## Crystals that contain phosphorus: calculated mean nearest-neighbour distance, density and band gap

This memo covers 11 crystals that contain phosphorus. Their mean nearest-neighbour distance, density and band gap come from SCAN calculations run in VASP and are given in the table that follows.

| crystal | structure | mean nearest-neighbour distance (Å) | density (g/cm³) | band gap (eV) |
|---|---|---|---|---|
| BaPd2GeP | P4mm | 2.701 | 7.4 | 0.000 |
| Sr2Pd4BiAsP2 | Amm2 | 2.645 | 7.8 | 0.000 |
| In2AsP | P-4m2 | 2.581 | 5.2 | 0.423 |
| In6As3P2N | P3m1 | 2.485 | 5.5 | 0.000 |
| AlSbP2 | R3m | 2.419 | 3.3 | 0.000 |
| Ga3InP4 | P-4m2 | 2.389 | 4.3 | 1.662 |
| Ga2AsP | Pmn2_1 | 2.378 | 4.8 | 1.143 |
| In2BP3 | P3m1 | 2.261 | 4.4 | 0.156 |
| AlPSe4 | I-4 | 2.249 | 3.9 | 1.728 |
| InBAsP | Pmn2_1 | 2.126 | 5.1 | 0.481 |
| Al3B3SbP2N3 | P31m | 1.797 | 3.8 | 0.929 |

The highest density in the table belongs to Sr2Pd4BiAsP2, and the lowest density belongs to AlSbP2. Sorting by mean nearest-neighbour distance and by density gives broadly similar orders, since crystals with a larger mean nearest-neighbour distance tend to have a higher density. When AlSbP2 and InBAsP are compared, the tendency is reversed: AlSbP2 has the larger mean nearest-neighbour distance, 2.419 Å against 2.126 Å, yet its density is lower, 3.3 g/cm³ against 5.1 g/cm³. For the 3 crystals that contain aluminium, the mean density comes to 3.7 g/cm³. For all others it comes to 5.6 g/cm³.